For 10 crystals of space group P-3m1 that contain sulfur, SIESTA calculations at the vdW-DF-C09 level give the density, formation energy and mean nearest-neighbour distance shown below. Unlike the other columns, mean atomic mass is taken from the formula rather than calculated.

| crystal | density (g/cm³) | formation energy (eV/atom) | mean atomic mass (u) | mean nearest-neighbour distance (Å) |
|---|---|---|---|---|
| Zn2Al2S5 | 3.71 | −1.1330 | 38 | 2.43 |
| Zn2In2S5 | 4.99 | −0.8104 | 58 | 2.53 |
| Ga2Ge2S5 | 4.31 | −0.6978 | 49 | 2.53 |
| NbSn3S8 | 4.47 | −0.7373 | 59 | 2.54 |
| Zn2Ga2S5 | 4.57 | −0.8484 | 48 | 2.44 |
| Al2Ge2S5 | 3.50 | −0.8901 | 40 | 2.52 |
| BaAg2S2 | 6.02 | −1.1054 | 83 | 2.72 |
| CdAg2S2 | 6.79 | −0.3630 | 78 | 2.65 |
| LiMo3S6 | 5.02 | −1.0570 | 49 | 2.44 |
| Ti2Se3S | 4.99 | −1.3498 | 61 | 2.50 |

The mean atomic mass is mostly higher where the mean nearest-neighbour distance is larger. Compare Ga2Ge2S5 with Ti2Se3S. With 2.53 Å, Ga2Ge2S5 has the larger mean nearest-neighbour distance (against 2.50 Å), yet its mean atomic mass of 49 u is lower than the 61 u of Ti2Se3S. The tendency also fails for Al2Ge2S5 and LiMo3S6. Although the mean nearest-neighbour distance of Al2Ge2S5 is larger (2.52 Å against 2.44 Å), its mean atomic mass is lower (40 u against 49 u). Mean nearest-neighbour distance rises at each step down the group: Zn2Al2S5 2.43 Å, Zn2Ga2S5 2.44 Å, Zn2In2S5 2.53 Å.